## Calculated change in volume per atom and distance to the site's neighbours of point defects in crystals that contain molybdenum

The following table contains calculated change in volume per atom and distance to the site's neighbours for 8 point defects in crystals that contain molybdenum. The calculations used PET-OMat-S+D3(BJ) as implemented in UPET.

<table>
<tr><th>crystal</th><th>crystal structure</th><th>defect</th><th>change in volume (%)</th><th>mean distance to neighbours (Å)</th></tr>
<tr><td>WMoS4</td><td>P-6m2</td><td>Ta-doped, cell of 24 atoms</td><td>0.58</td><td>2.433</td></tr>
<tr><td>WMoSe3S</td><td>P3m1</td><td>Ta-doped, cell of 36 atoms</td><td>0.37</td><td>2.500</td></tr>
<tr><td>Mo2SeS3</td><td>P3m1</td><td>N-doped, cell of 24 atoms</td><td>-1.26</td><td>2.020</td></tr>
<tr><td>W3MoSe5S3</td><td>P3m1</td><td>Bi-doped, cell of 36 atoms</td><td>1.20</td><td>2.868</td></tr>
<tr><td>Mo2Se3S</td><td>P3m1</td><td>Bi-doped, cell of 24 atoms</td><td>4.51</td><td>2.805</td></tr>
<tr><td>WMoSe4</td><td>Pmmn</td><td>6.25% Bi</td><td>2.04</td><td>2.845</td></tr>
<tr><td>WMoTeSe3</td><td>P3m1</td><td>Bi-doped, cell of 24 atoms</td><td>4.76</td><td>2.805</td></tr>
<tr><td>WMoO4</td><td>P-6m2</td><td>Sc-doped, cell of 24 atoms</td><td>0.85</td><td>2.107</td></tr>
</table>

Bi-doped WMoTeSe3 has the largest change in volume per atom in the table, 4.76 %. The smallest value, -1.26 %, belongs to N-doped Mo2SeS3. Crystals with a larger distance to the site's neighbours generally have a larger change in volume per atom as well.

Contrary to this tendency, the change in volume per atom of Bi-doped W3MoSe5S3 (1.20 %) is smaller than that of Bi-doped WMoTeSe3 (4.76 %), even though the distance to the site's neighbours of Bi-doped W3MoSe5S3 (2.868 Å) is larger than that of Bi-doped WMoTeSe3 (2.805 Å). Ta-doped WMoSe3S and Sc-doped WMoO4 also run counter to the tendency. Although Ta-doped WMoSe3S has the larger distance to the site's neighbours, at 2.500 Å compared with 2.107 Å, its change in volume per atom of 0.37 % is smaller than the 0.85 % of Sc-doped WMoO4.